**Data brief: densities of states near the Fermi level of crystals of space group I4/mmm**

The table lists the densities of states near the Fermi level of 12 crystals of space group I4/mmm, calculated with PBE in FLEUR MaX-R8.1. Before these calculations, the structures were relaxed with PBEsol. No calculation was needed for the mean atomic mass, which followed from the formula.

```
crystal   mean atomic mass (u)  DOS within 0.2 eV of the Fermi level (states/eV per atom)
Li4CuF5                     19                                                      0.072
YNi2P2                      54                                                      0.299
Zr3TiN4                     47                                                      0.370
In3Au                      135                                                      0.413
LaAl4                       49                                                      0.496
HfV2N3                      54                                                      0.597
Ti2Cd                       69                                                      0.660
SrReBiSb                   151                                                      0.671
Cu2BiPS2                    72                                                      0.755
Al2W                        79                                                      0.790
Ta4Ag                      166                                                      1.074
LaCu2PS2                    60                                                      1.325
```

The density of states near the Fermi level was highest for LaCu2PS2, with 1.325 states/eV per atom, and lowest for Li4CuF5, with 0.072 states/eV per atom. Crystals with a higher density of states near the Fermi level mostly had a higher mean atomic mass as well. An exception appeared between LaCu2PS2 and In3Au. The density of states near the Fermi level was 1.325 states/eV per atom for LaCu2PS2 and 0.413 states/eV per atom for In3Au, but the mean atomic mass was 60 u and 135 u, so the mean atomic mass of LaCu2PS2 was lower. The density of states near the Fermi level hardly differed between Ti2Cd (0.660 states/eV per atom) and SrReBiSb (0.671 states/eV per atom), while the mean atomic mass did: 69 u against 151 u.